## Work function and density of states near the Fermi level of films with (100) faces

Below are work function and density of states near the Fermi level for 16 films with (100) faces. These are calculated values, obtained with LDA in CP2K 2026.2. Before these calculations, all structures had been relaxed with r2SCAN.

| crystal | crystal structure | film | work function (eV) | DOS within 0.2 eV of the Fermi level (states/eV per atom) |
|---|---|---|---|---|
| Cd5Se4S(100) | Immm | 7.9 Å | 5.2 | 0.068 |
| MgAlB4(100) | Immm | 9.1 Å | 4.9 | 0.190 |
| Ti3CN2(100) | C2/m | 13.5 Å | 3.9 | 0.356 |
| ZrTi2N3(100) | C2/m | 6.5 Å | 2.9 | 0.418 |
| CoNiSi4(100) | Pmmn | 3.8 Å | 4.8 | 0.445 |
| KNi2Sb2P2(100) | Immm | 15.7 Å | 4.1 | 0.472 |
| Cu3SbTe4(100) | I-42m | 15.1 Å | 5.1 | 0.552 |
| Cu2SnTe3(100) | Imm2 | 8.6 Å | 5.2 | 0.613 |
| La2SbTe3(100) | P4/nmm | 6.6 Å | 4.4 | 0.615 |
| MoAs2(100) | C2/m | 7.9 Å | 4.8 | 0.666 |
| LaCo2Ge2(100) | I4/mmm | 6.0 Å | 3.9 | 0.923 |
| Ti2Ag2SiGe(100) | Pmn2_1 | 7.6 Å | 4.5 | 0.941 |
| V2In(100) | I4/mmm | 4.7 Å | 3.9 | 0.946 |
| Ti2VMoN2(100) | Imm2 | 6.0 Å | 3.8 | 1.047 |
| Ni4Mo(100) | I4/m | 8.5 Å | 5.0 | 1.054 |
| V8N(100) | P4_2/mnm | 17.2 Å | 5.0 | 1.085 |

V8N(100) and Cd5Se4S(100) mark the two ends of the density of states near the Fermi level range. The value is 1.085 states/eV per atom for V8N(100) and 0.068 states/eV per atom for Cd5Se4S(100). Knowing the density of states near the Fermi level of a crystal here says little about its work function.